# Calculated density of states near the Fermi level and mean nearest-neighbour distance for films that contain nickel

This update covers 19 films that contain nickel, with the density of states near the Fermi level and mean nearest-neighbour distance of each calculated with r2SCAN in the unnamed plane-wave code.

| crystal | crystal structure | film | DOS within 0.2 eV of the Fermi level (states/eV per atom) | mean nearest-neighbour distance (Å) |
|---|---|---|---|---|
| HfCoNiSi2(010) | C2/m | 7.4 Å | 0.835 | 2.3140 |
| AlNi(11-20) | R-3m | 4.1 Å | 0.830 | 2.4436 |
| NbNi4P2(001) | P4_2/mnm | 5.3 Å | 0.825 | 2.2604 |
| MnNi3(311) | Cu3Au type | 4.2 Å | 0.780 | 2.3385 |
| Ti2NiIrGe2(100) | Pmn2_1 | 7.7 Å | 0.714 | 2.4254 |
| ZrNi2Si2(100) | I4/mmm | 11.2 Å | 0.707 | 2.3471 |
| Ni2B(100) | I4/mcm | 9.9 Å | 0.663 | 2.0280 |
| Ni3Se4(001) | C2/m | 15.8 Å | 0.635 | 2.3470 |
| YNi2Ge2(100) | I4/mmm | 8.1 Å | 0.628 | 2.4271 |
| Ni2Cu5(100) | C2/m | 8.2 Å | 0.610 | 2.4414 |
| FeNi(001) | Pmma | 4.3 Å | 0.604 | 2.4042 |
| ThNi2P2(100) | P4/nmm | 6.1 Å | 0.596 | 2.3795 |
| InNiAg(100) | I4mm | 6.3 Å | 0.588 | 2.5930 |
| LuNi2Ge2(100) | I4/mmm | 8.1 Å | 0.557 | 2.4167 |
| NiRuGe2(001) | P2_1 | 14.2 Å | 0.494 | 2.3877 |
| NbAl5Ni2(100) | I4/mmm | 5.9 Å | 0.401 | 2.4656 |
| NiSi(100) | Pnma | 10.4 Å | 0.348 | 2.2595 |
| Ni2SiGe(100) | – | 9 Å, Ge at the surface | 0.334 | 2.3276 |
| NiSi2(110) | fluorite | 7.6 Å | 0.229 | 2.3061 |

As far as this table goes, the mean nearest-neighbour distance and the density of states near the Fermi level look unrelated. The density of states near the Fermi level ranges from 0.229 states/eV per atom for NiSi2(110) up to 0.835 states/eV per atom for HfCoNiSi2(010).